**Films with (110) faces: calculated density of states near the Fermi level, net spin moment per atom and work function**

The entries of the following table give the density of states near the Fermi level, net spin moment per atom and work function of 9 films with (110) faces, as computed with PBE in SIESTA. Before these calculations, the structures were relaxed with a different method, PBEsol.

| crystal | crystal structure | film | DOS within 0.2 eV of the Fermi level (states/eV per atom) | net moment per atom (μB) | work function (eV) |
|---|---|---|---|---|---|
| ZnFeNi2(110) | Pmmm | 8.1 Å | 0.70 | 0.916 | 4.5 |
| FeCo(110) | CsCl type | 15.8 Å | 0.59 | 2.260 | 4.6 |
| TiCo2Sn(110) | Heusler | 4.2 Å | 0.91 | 0.001 | 3.9 |
| MnGa(110) | P4/mmm | 9.4 Å | 0.67 | 1.383 | 4.4 |
| Co3Pd(110) | Pmmm | 8.3 Å | 0.97 | 1.423 | 4.8 |
| MnZn(110) | CsCl type | 8.3 Å | 0.87 | 1.571 | 4.4 |
| CoAg(110) | P4/nmm | 7.7 Å | 0.61 | 0.863 | 4.2 |
| FeRu2Sn(110) | Heusler | 6.5 Å | 1.03 | 0.925 | 4.4 |
| Fe2CoNiB2(110) | Fmm2 | 5.3 Å | 0.77 | 0.967 | 4.3 |

Sorting the crystals by work function reveals a general tendency for the net spin moment per atom to be larger where the work function is larger. Comparing ZnFeNi2(110) with MnGa(110) shows a departure from the tendency: ZnFeNi2(110) has the larger work function (4.5 eV versus 4.4 eV) but the smaller net spin moment per atom (0.916 μB versus 1.383 μB). Of the crystals listed, FeCo(110) has the largest net spin moment per atom (2.260 μB), while the smallest net spin moment per atom belongs to TiCo2Sn(110) (0.001 μB).